## Calculated maximum gap near the Fermi level and maximum atomic spin moment of point defects in crystals that contain oxygen

Using r2SCAN as implemented in VASP, we computed the maximum gap near the Fermi level and maximum atomic spin moment of 8 point defects in crystals that contain oxygen. The table below summarizes these values. The calculations start from structures that had already been relaxed with PBE.

```
crystal,crystal structure,defect,max. gap near the Fermi level (eV),max. spin moment of an atom (μB)
TiMnO3,R3c,"Mn vacancy, cell of 39 atoms",0.7,4.434
SrHfO3,cubic perovskite,"O interstitial, cell of 41 atoms",3.1,0.942
ZrHf3O8,P2/m,"Hf vacancy (site 2 of 2), cell of 23 atoms",3.0,0.648
Y2TaNbO8,P2,"Ta interstitial, cell of 25 atoms",2.5,0.373
Mg2Zn3O5,R-3m,"Ag-doped, cell of 40 atoms",1.0,0.362
NaLiCl2O8,Amm2,"S-doped, cell of 24 atoms",6.0,0.203
AlGaIn2O6,P-6m2,"Hg-doped, cell of 30 atoms",1.5,0.131
K2BiSbO6,R3,"Sn-doped, cell of 40 atoms",1.7,0.122
```

No clear connection between the maximum atomic spin moment and the maximum gap near the Fermi level emerges from these values. The values of the maximum atomic spin moment span from 0.122 μB, found for Sn-doped K2BiSbO6, to 4.434 μB, found for the Mn vacancy in TiMnO3.